The table holds 11 crystals of four elements. It lists their maximum atomic spin moments. SIESTA was used to compute these with PBE. The crystal structures were relaxed beforehand with PBEsol. The mean atomic mass is a property of the formula. The calculations do not produce it.

\begin{tabular}{lrr}
\hline
crystal & mean atomic mass (u) & max. spin moment of an atom (μB) \\
\hline
MnFe2Pd4Pt5 (Pmm2) & 131 & 3.9 \\
Y2MnCoPb2 (P-4m2) & 118 & 3.4 \\
FeCu2WSb2 (P4mm) & 102 & 2.0 \\
CrCdTeSe (R3m) & 93 & 3.8 \\
BaCr2Sb2S (P4/mmm) & 86 & 3.3 \\
Co8CuAg2Ir (Pm) & 79 & 1.7 \\
TaNb2Co8Mo (R3m) & 78 & 0.0 \\
CoSnBi2O6 (R3) & 69 & 2.5 \\
MgMnCo2Ag2 (P2\_1/m) & 69 & 2.9 \\
ZrTi2PbO6 (I-42m) & 49 & 0.5 \\
Li3NbV3O8 (C2/m) & 26 & 1.6 \\
\hline
\end{tabular}

- Of all crystals here, MnFe2Pd4Pt5 has the largest maximum atomic spin moment. Its value is 3.9 μB. The smallest maximum atomic spin moment is that of TaNb2Co8Mo, at 0.0 μB.
- Crystals with a higher mean atomic mass mostly have a larger maximum atomic spin moment as well. This is a tendency, not a strict rule.
- An exception: Co8CuAg2Ir has a mean atomic mass of 79 u, above the 69 u of MgMnCo2Ag2. Its maximum atomic spin moment, 1.7 μB, is smaller than the 2.9 μB of MgMnCo2Ag2.
- Another exception follows from FeCu2WSb2 and BaCr2Sb2S. For FeCu2WSb2, the mean atomic mass is 102 u. For BaCr2Sb2S, it is 86 u. So FeCu2WSb2 has the higher mean atomic mass. The maximum atomic spin moment of FeCu2WSb2, however, is smaller: 2.0 μB against 3.3 μB.